Sheets that contain sulfur compared by electron affinity, ionisation energy and band gap

The following values of the electron affinity, ionisation energy and band gap refer to 15 sheets that contain sulfur and were obtained from HSEsol calculations performed with VASP 6.6.1. The structural parameters on which these values rest were obtained in an earlier relaxation with PBE.

| crystal | electron affinity (eV) | ionisation energy (eV) | band gap (eV) |
|---|---|---|---|
| NbInS4 | 5.966 | 6.6 | 0.7 |
| Ti3Se5S | 5.389 | 6.9 | 1.5 |
| Bi2S3 | 5.346 | 7.0 | 1.6 |
| ZrTiPt2S8 | 5.163 | 6.5 | 1.4 |
| Sc2Ge2S5 | 4.941 | 6.4 | 1.5 |
| Sc2Se2S | 4.844 | 7.0 | 2.1 |
| PtS2 | 4.471 | 7.0 | 2.6 |
| La2Se2S | 4.425 | 7.4 | 3.0 |
| LaBiS2O | 4.367 | 5.7 | 1.3 |
| WMo2S6 | 4.240 | 6.3 | 2.1 |
| WMo3S8 | 4.165 | 6.3 | 2.2 |
| Al2SeS | 3.855 | 6.6 | 2.7 |
| PbS | 2.796 | 4.7 | 1.9 |
| Pb2SO | 2.723 | 4.8 | 2.1 |
| Pb4SO3 | 2.449 | 4.8 | 2.4 |

Taken as a whole, the data suggest that a higher ionisation energy is usually accompanied by a larger electron affinity. One departure from this pattern concerns La2Se2S and NbInS4. The ionisation energy of La2Se2S is higher (7.4 eV against 6.6 eV), while its electron affinity is smaller (4.425 eV against 5.966 eV).

Separating the 3 crystals that contain lead from the others gives mean ionisation energy values of 4.8 eV and 6.6 eV respectively. With 7.4 eV, La2Se2S shows the highest ionisation energy of the set, while PbS, with 4.7 eV, shows the lowest.